Crystals with the rock-salt structure and their density and lattice parameter a

This table gives density and lattice parameter a for 12 crystals with the rock-salt structure. The values are not measured. They were calculated with HF, using VASP. The mean atomic mass in the table is not a result of the calculations. It follows directly from the chemical formula.

```json
[
  {"crystal": "CdSe", "density (g/cm³)": 6.39, "a (Å)": 5.84, "mean atomic mass (u)": 96},
  {"crystal": "CdO", "density (g/cm³)": 7.97, "a (Å)": 4.75, "mean atomic mass (u)": 64},
  {"crystal": "KBr", "density (g/cm³)": 2.44, "a (Å)": 6.87, "mean atomic mass (u)": 60},
  {"crystal": "InTe", "density (g/cm³)": 6.63, "a (Å)": 6.24, "mean atomic mass (u)": 121},
  {"crystal": "CdS", "density (g/cm³)": 5.45, "a (Å)": 5.60, "mean atomic mass (u)": 72},
  {"crystal": "HfC", "density (g/cm³)": 12.20, "a (Å)": 4.70, "mean atomic mass (u)": 95},
  {"crystal": "BaS", "density (g/cm³)": 3.86, "a (Å)": 6.63, "mean atomic mass (u)": 85},
  {"crystal": "KCl", "density (g/cm³)": 1.77, "a (Å)": 6.54, "mean atomic mass (u)": 37},
  {"crystal": "MnO", "density (g/cm³)": 5.10, "a (Å)": 4.52, "mean atomic mass (u)": 35},
  {"crystal": "InPd", "density (g/cm³)": 8.69, "a (Å)": 5.53, "mean atomic mass (u)": 111},
  {"crystal": "PbSe", "density (g/cm³)": 7.34, "a (Å)": 6.37, "mean atomic mass (u)": 143},
  {"crystal": "NaCl", "density (g/cm³)": 2.02, "a (Å)": 5.77, "mean atomic mass (u)": 29}
]
```

HfC has the highest density, 12.20 g/cm³. KCl has the lowest, 1.77 g/cm³. The mean atomic mass and the density tend to rise together: a higher mean atomic mass usually goes with a higher density. CdSe and CdO do not follow this tendency. CdSe has the higher mean atomic mass (96 u against 64 u), but its density is lower (6.39 g/cm³ against 7.97 g/cm³). CdSe is less dense than CdO even though its atoms are heavier. The reason is that its atoms take up more room: the volume per atom is 24.9 Å³ for CdSe and 13.4 Å³ for CdO. Density is the mean atomic mass divided by the volume per atom, so the larger volume outweighs the heavier atoms. InTe and HfC break the tendency too. The mean atomic mass of InTe is higher, at 121 u compared with 95 u for HfC, but its density is lower, at 6.63 g/cm³ compared with 12.20 g/cm³. At first it may seem odd that InTe has the heavier atoms but the lower density. Density, however, is the mean atomic mass divided by the volume per atom. The volume per atom of InTe is 30.3 Å³, against 13.0 Å³ for HfC, and this difference in volume is large enough to decide the comparison. For CdSe and HfC, the mean atomic mass is 96 u and 95 u, respectively, which is nearly the same. The density is 6.39 g/cm³ and 12.20 g/cm³, which is clearly different. Consider the series CdO 7.97 g/cm³, CdS 5.45 g/cm³, CdSe 6.39 g/cm³. One element is replaced by the next one down the same group, but the density does not change in one direction only.